Calculated values of volume per atom and band gap for 18 crystals that contain gallium follow. Method: revPBE. Program: Quantum ESPRESSO 7.5.

```
crystal            volume per atom (Å³)  band gap (eV)
AlGaO3 (R32)                      9.557            3.7
NbGa2 (P6/mmm)                   16.713            0.0
ScGa2InO6 (Cm)                   12.644            2.0
Al2GaInN4 (P-42m)                12.275            1.8
YAl2GaN4 (P-42m)                 12.862            1.8
GaNi (CsCl type)                 12.669            0.0
Al2GaInO6 (R3)                   10.259            3.0
GaBiO3 (R-3c)                    12.286            2.4
LuGa2InO6 (Cm)                   12.628            2.0
GaP (zinc blende)                21.289            1.5
Ga2AsN (P3m1)                    17.683            0.0
GaN (wurtzite)                   11.921            1.7
Ga3SbAsP (P3m1)                  25.269            0.0
GaP (wurtzite)                   21.228            1.3
GaAlP2 (P-4m2)                   21.165            1.7
Al2GaN3 (P3m1)                   11.154            2.8
LaGaO3 (R-3c)                    12.413            3.3
AlGa2InP4 (P-42m)                22.453            1.3
```

For Ga3SbAsP the volume per atom is 25.269 Å³, the largest volume per atom listed. For AlGaO3 it is 9.557 Å³, the smallest volume per atom listed. A larger volume per atom mostly goes with a smaller band gap in this table. One case against the trend: for GaP (zinc blende) the volume per atom is 21.289 Å³ and the band gap is 1.5 eV, for GaNi the volume per atom is 12.669 Å³ and the band gap is 0.0 eV. The larger volume per atom here comes with the larger band gap. ScGa2InO6 and GaN also go against the tendency. The volume per atom of ScGa2InO6 is larger (12.644 Å³ vs. 11.921 Å³), but its band gap (2.0 eV) is larger than that of GaN (1.7 eV). GaNi (12.669 Å³) and LuGa2InO6 (12.628 Å³) match in volume per atom. Their band gap differs: 0.0 eV for GaNi, 2.0 eV for LuGa2InO6. Mean volume per atom: 22.281 Å³ for the 5 crystals that contain phosphorus, 12.697 Å³ for the rest.